This table summarizes calculated values of mean nearest-neighbour distance, density and formation energy for 10 crystals that contain germanium. Each value comes from vdW-DF, as implemented in SIESTA 5.4.2.

```
crystal,mean nearest-neighbour distance (Å),density (g/cm³),formation energy (eV/atom)
Co2Ni2Si3Ge (Pm),2.33,6.21,-0.277
HgGe2Br6 (P-3m1),2.90,4.80,-1.036
Ge2N2O (Cmc2_1),1.85,4.33,-0.456
CdGe2Br6 (P-3m1),2.89,4.29,-1.140
SiGeSnO6 (P1),1.75,3.92,-1.824
SiGe (wurtzite),2.47,3.60,0.068
SiGeO4 (C2),1.71,2.96,-2.249
Li8Ge2SO7 (Pm),1.93,2.75,-1.946
Li4GeS3O (Cmc2_1),2.11,2.24,-1.374
Mg8Si3Ge (Pm-3m),2.79,2.18,-0.226
```

Among these crystals, Co2Ni2Si3Ge has the highest density, at 6.21 g/cm³, while Mg8Si3Ge has the lowest, at 2.18 g/cm³. There is no evident connection here between the density and the formation energy.